Mean nearest-neighbour distance and work function for a set of single layers

This entry covers 8 single layers. Their mean nearest-neighbour distance and work function were calculated with vdW-DF-cx, using SIESTA 5.4.2.

\begin{tabular}{lrr}
\hline
crystal & mean nearest-neighbour distance (Å) & work function (eV) \\
\hline
C & 1.439 & 4.4 \\
ReWS4 & 2.401 & 4.4 \\
YCBr & 2.185 & 4.7 \\
CoSBr & 2.286 & 5.5 \\
TiSe2 & 2.567 & 5.5 \\
TaWS4 & 2.433 & 5.9 \\
ZrMo2S6 & 2.449 & 6.0 \\
ZrWS4 & 2.457 & 6.1 \\
\hline
\end{tabular}

A larger mean nearest-neighbour distance usually goes with a larger work function here. This is a tendency, not a strict rule. TiSe2 and ZrMo2S6 do not fit the tendency. The mean nearest-neighbour distance is 2.567 Å for TiSe2 and 2.449 Å for ZrMo2S6. The work function is 5.5 eV for TiSe2 and 6.0 eV for ZrMo2S6, so the work function of TiSe2 is smaller. Split the table into the 5 crystals that contain sulfur and the rest. The mean work function is 5.6 eV for the first group and 4.9 eV for the second.